**Table of net spin moment per atom, density, mean nearest-neighbour distance and formation energy for crystals that contain copper**

This table contains 10 crystals that contain copper with their net spin moment per atom, density, mean nearest-neighbour distance and formation energy, calculated with PBE in VASP.

| crystal | structure | net moment per atom (μB) | density (g/cm³) | mean nearest-neighbour distance (Å) | formation energy (eV/atom) |
|---|---|---|---|---|---|
| Co2Cu2N | P4/mmm | 0.574 | 7.82 | 2.0423 | 0.37 |
| Zn2Cd3CuO6 | P3m1 | 0.061 | 5.98 | 2.0612 | -0.99 |
| CrCuWS4 | P2/m | 0.214 | 5.25 | 2.2887 | -0.42 |
| NiCu2Se3 | P-6m2 | 0.104 | 5.85 | 2.3677 | -0.10 |
| Co2Cu | P-6m2 | 1.087 | 8.92 | 2.4627 | 0.08 |
| AlCo2Cu2 | I4/mmm | 0.272 | 7.75 | 2.4642 | -0.07 |
| Co7Cu | P4/mmm | 1.414 | 8.97 | 2.4715 | 0.05 |
| Fe6NiCu | P4/mmm | 1.998 | 8.11 | 2.4739 | 0.08 |
| Ni7Cu | Fm-3m | 0.485 | 8.95 | 2.4961 | 0.01 |
| NiCu | P-3m1 | 0.224 | 8.89 | 2.4977 | 0.03 |

The largest value of net spin moment per atom belongs to Fe6NiCu (1.998 μB), the smallest to Zn2Cd3CuO6 (0.061 μB). Net spin moment per atom and formation energy tend to rise together across the table. Co7Cu departs from the tendency relative to Co2Cu2N: net spin moment per atom 1.414 μB against 0.574 μB, formation energy 0.05 eV/atom against 0.37 eV/atom. Its formation energy is thus lower although its net spin moment per atom is larger.